**The mean nearest-neighbour distance, elastic constant C44 and transverse speed of sound of crystals of space group P-62m**

The table lists the mean nearest-neighbour distance, elastic constant C44 and transverse speed of sound of 6 crystals of space group P-62m, calculated with MACE-MPA-0 in MACE 0.3.16.

<table>
<tr><th>crystal</th><th>mean nearest-neighbour distance (Å)</th><th>C44 (GPa)</th><th>transverse speed of sound (km/s)</th></tr>
<tr><td>Ti3Co3Si2Pb</td><td>2.394</td><td>87</td><td>2.467</td></tr>
<tr><td>LaInPd</td><td>2.983</td><td>38</td><td>1.844</td></tr>
<tr><td>Ni6BAs2</td><td>2.234</td><td>62</td><td>2.533</td></tr>
<tr><td>Pt6SiGe2</td><td>2.496</td><td>43</td><td>1.423</td></tr>
<tr><td>ZrTi5O6</td><td>2.067</td><td>58</td><td>3.344</td></tr>
<tr><td>TaW2N3</td><td>2.183</td><td>149</td><td>3.299</td></tr>
</table>

ZrTi5O6 has the highest transverse speed of sound in the table at 3.344 km/s, while Pt6SiGe2 has the lowest at 1.423 km/s. A higher transverse speed of sound mostly goes with a smaller mean nearest-neighbour distance. Compared with Pt6SiGe2, LaInPd has a higher transverse speed of sound, 1.844 km/s against 1.423 km/s, and nevertheless a larger mean nearest-neighbour distance, 2.983 Å against 2.496 Å.